We calculated the surface energy, electron affinity and net spin moment per atom of 6 films that contain potassium. The method was PBEsol, and the program was VASP 6.6.1.

| crystal | crystal structure | film | surface energy (J/m²) | electron affinity (eV) | net moment per atom (μB) |
|---|---|---|---|---|---|
| K2MnF4(001) | I4/mmm | 19.7 Å | 0.226 | 1.0 | 0.71 |
| KGdO2(11-20) | R-3m | 7.0 Å | 1.025 | 1.3 | 1.75 |
| KTiSe2(11-20) | R3m | 7.5 Å | 0.290 | 2.3 | 0.24 |
| CsKMnH6(110) | F-43m | 6.0 Å | 0.128 | 2.7 | 0.33 |
| KTiPBr(11-20) | R3m | 3.8 Å | 0.341 | 2.8 | 0.25 |
| KMgNiIO6(11-20) | P312 | 5.2 Å | 0.644 | 5.8 | 0.20 |

In most cases, a crystal with a larger net spin moment per atom has a smaller electron affinity. This is a tendency, not a law. Among the departures from this tendency is KGdO2(11-20). Its net spin moment per atom of 1.75 μB exceeds the 0.71 μB of K2MnF4(001), whereas its electron affinity (1.3 eV) is larger than the 1.0 eV found for K2MnF4(001). Of all crystals here, KMgNiIO6(11-20) has the largest electron affinity. Its value is 5.8 eV. The smallest electron affinity belongs to K2MnF4(001), with 1.0 eV.